Calculated band gap, volume per atom and formation energy of crystals of space group Cm

For 10 crystals of space group Cm, the band gap, volume per atom and formation energy were calculated with r2SCAN, using VASP 6.6.1. The results are gathered in the table below.

| crystal | band gap (eV) | volume per atom (Å³) | formation energy (eV/atom) |
|---|---|---|---|
| MgZnGe2O4 | 1.4 | 12.9 | −1.5851 |
| LuNb2AlO8 | 3.6 | 13.4 | −3.1983 |
| TaNb3As2N2 | 0.0 | 14.1 | −0.7974 |
| Hf5Se3S | 0.0 | 20.7 | −1.1128 |
| Ca2AsP5 | 0.0 | 20.8 | −0.7110 |
| MgZn2CdS4 | 2.5 | 21.7 | −1.0848 |
| MgZrS3 | 0.7 | 21.9 | −1.6493 |
| Si3Ge4Pb | 0.0 | 23.5 | 0.1565 |
| ScAl2InSe6 | 1.3 | 24.3 | −1.0944 |
| Si2GePb5 | 0.0 | 33.2 | 0.3317 |

There is a tendency in the table for the formation energy to be lower where the band gap is larger. An exception is MgZn2CdS4. Its band gap (2.5 eV) is larger than that of MgZrS3 (0.7 eV), while its formation energy (−1.0848 eV/atom) is higher than that of MgZrS3 (−1.6493 eV/atom).

The calculations describe each crystal as if it existed, but they do not show that it can be made, and some of these crystals exist only on paper.